Calculations with PBE in VASP supplied the density, refractive index, static permittivity and band gap shown below for 8 crystals that contain strontium.

```
crystal,structure,density (g/cm³),long-wavelength refractive index,static relative permittivity,band gap (eV)
SrCl2,rutile,2.557,1.596,7,5.3
SrBe3O4,P-62c,3.557,1.772,9,4.1
SrH2,fluorite,2.943,1.899,10,0.9
BaSrTe2,P4/mmm,4.836,2.439,13,1.7
SrMg2As2,P-3m1,3.731,2.975,15,1.3
Sr2AlSbO6,Fm-3m,5.746,2.000,21,1.9
Sr2NF,R-3m,4.440,2.159,26,1.5
SrHfO3,Imma,7.504,2.088,36,4.0
```

The density is highest for SrHfO3 and lowest for SrCl2, the two values being 7.504 g/cm³ and 2.557 g/cm³. There is a general tendency for the static permittivity to be higher in crystals with a higher density. Compared with SrH2, SrBe3O4 has the higher density (3.557 g/cm³ against 2.943 g/cm³) and yet the lower static permittivity (9 against 10).